**Ionisation energy, band gap and surface energy for a set of films with (11-20) faces**

The ionisation energy, band gap and surface energy of 15 films with (11-20) faces are given in the table below. None of these values is measured: each was calculated with PBE in VASP.

```
crystal            crystal structure    film  ionisation energy (eV)  band gap (eV)  surface energy (J/m²)
GeSn3C2(11-20)                  P3m1   7.6 Å                    4.40          0.308                  0.710
SnPb4Se3S2(11-20)               R-3m   8.6 Å                    4.47          0.997                  0.228
GeSn4Te4Se(11-20)                R3m   8.8 Å                    4.61          0.626                  0.192
GaInTe2(11-20)                  R-3m   8.6 Å                    4.99          0.153                  0.213
In2TeC(11-20)                    R3m   4.0 Å                    5.00          1.047                  0.366
In2BSb2P(11-20)                 P3m1   4.2 Å                    5.01          1.114                  0.252
Al3SbAs2(11-20)                 P3m1   8.3 Å                    5.10          0.934                  0.572
Cu3AuSO(11-20)                   R3m   9.8 Å                    5.19          0.827                  0.405
Al2PN(11-20)                     R3m   5.2 Å                    5.21          0.854                  0.753
Cd4Te3Se(11-20)                  R3m   6.9 Å                    5.38          1.414                  0.220
Cd3TeSe2(11-20)                 P3m1   6.7 Å                    5.52          1.415                  0.246
Cd5SeS4(11-20)                   R3m   6.3 Å                    5.84          1.689                  0.351
Na2BrCl(11-20)                  R-3m  10.4 Å                    6.03          3.815                  0.281
Mg4CdS5(11-20)                   R3m   8.1 Å                    6.24          2.690                  0.509
LuF3(11-20)                    P-3m1   5.8 Å                    8.28          6.592                  0.454
```

Crystals whose band gap is larger mostly turn out to have a higher ionisation energy as well. SnPb4Se3S2(11-20) and Cu3AuSO(11-20) are a case where the tendency fails, since SnPb4Se3S2(11-20) has the larger band gap (0.997 eV compared with 0.827 eV) but an ionisation energy that is lower (4.47 eV compared with 5.19 eV). The band gap ranges from 0.153 eV for GaInTe2(11-20) up to 6.592 eV for LuF3(11-20).